We calculated the densities of states near the Fermi level for 9 crystals of three elements, using r2SCAN in VASP, and collected the results in the table that follows. Before any of this, the structures had been relaxed with a different method, PBEsol. We didn't calculate the mean atomic mass. You can read it off the chemical formula.

| crystal | structure | DOS within 0.2 eV of the Fermi level (states/eV per atom) | mean atomic mass (u) |
|---|---|---|---|
| ScB4As5 | R3m | 0.34 | 46.3 |
| Li2Sn2C3 | R3m | 0.31 | 41.0 |
| LiAuSe | P4/mmm | 0.27 | 94.3 |
| GaCuS2 | P3m1 | 0.08 | 49.3 |
| SrCu2As2 | I4/mmm | 0.35 | 72.9 |
| Ti3CN2 | Immm | 0.35 | 30.6 |
| CoSbS | Pmn2_1 | 0.09 | 70.9 |
| Ti4Cu3Ir | P4/mmm | 1.12 | 71.8 |
| CuAg2Sn | Pmm2 | 0.24 | 99.5 |

Sorting by mean atomic mass leaves the densities of states near the Fermi level scattered, so for this set there is no clear link between them. SrCu2As2 and Ti4Cu3Ir have nearly the same mean atomic mass, 72.9 u and 71.8 u, yet their densities of states near the Fermi level are clearly apart, at 0.35 states/eV per atom and 1.12 states/eV per atom.